The volume per atom, density and formation energy of selected crystals of space group Pm that contain tin, as calculated

What follows is a table of volume per atom, density and formation energy for 7 crystals of space group Pm that contain tin, computed with VASP 6.6.1 at the PBEsol level. The mean atomic mass listed here follows from the formula and is therefore independent of the calculations.

| crystal | volume per atom (Å³) | mean atomic mass (u) | density (g/cm³) | formation energy (eV/atom) |
|---|---|---|---|---|
| Si5Sn7 | 27.648 | 80.9 | 4.862 | 0.1308 |
| Ni2Pd4Ge2Sn | 14.443 | 89.7 | 10.309 | -0.4779 |
| InSn4Sb3Se10 | 27.152 | 96.9 | 5.928 | -0.3348 |
| CoNi2Cu3Sn2 | 12.967 | 75.5 | 9.675 | -0.0553 |
| MgCd3Sn2O8 | 12.262 | 51.9 | 7.032 | -1.6317 |
| Si7Sn9 | 27.714 | 79.1 | 4.737 | 0.1619 |
| Si6GeSn | 21.928 | 45.0 | 3.406 | 0.0776 |

Across the table, crystals with a higher formation energy tend to have a lower density, although the trend is not strict. One departure from this trend is Si5Sn7: its formation energy of 0.1308 eV/atom is higher than that of Si6GeSn (0.0776 eV/atom), yet its density, 4.862 g/cm³, is higher than the 3.406 g/cm³ of Si6GeSn. The density is highest for Ni2Pd4Ge2Sn, with 10.309 g/cm³, and lowest for Si6GeSn, with 3.406 g/cm³.